# A table of mean nearest-neighbour distance and surface energy for films that contain tungsten

Here we look at 10 films that contain tungsten. Their mean nearest-neighbour distance and surface energy were calculated with PET-MAD-S 1.6, using UPET, and are given in the table.

| crystal | crystal structure | film | mean nearest-neighbour distance (Å) | surface energy (J/m²) |
|---|---|---|---|---|
| AlWO4(010) | P2_1/c | 6.8 Å | 1.8420 | 1.226 |
| SrW2O6(010) | C2/m | 17.6 Å | 1.9405 | 1.025 |
| WN(10-10) | NiAs type | 4.9 Å | 2.0999 | 0.814 |
| NbWC2(110) | P4/mmm | 6.6 Å | 2.1357 | 1.008 |
| VW2Si4Ge2(010) | Fmmm | 4.0 Å | 2.5127 | 1.762 |
| ReW4(100) | C2/m | 6.5 Å | 2.5854 | 3.937 |
| AgW3(010) | Cmmm | 4.4 Å | 2.6257 | 2.525 |
| TiW2(100) | Fmmm | 7.8 Å | 2.6339 | 3.436 |
| WMo3(010) | Cmmm | 6.7 Å | 2.6733 | 3.135 |
| NbW3(010) | Cmmm | 9.0 Å | 2.6984 | 3.189 |

Crystals with a higher surface energy mostly also have a larger mean nearest-neighbour distance. This does not hold for ReW4(100) and WMo3(010), though: the surface energy of ReW4(100) is higher (3.937 J/m² compared with 3.135 J/m²), yet its mean nearest-neighbour distance is smaller than that of WMo3(010) (2.5854 Å compared with 2.6733 Å).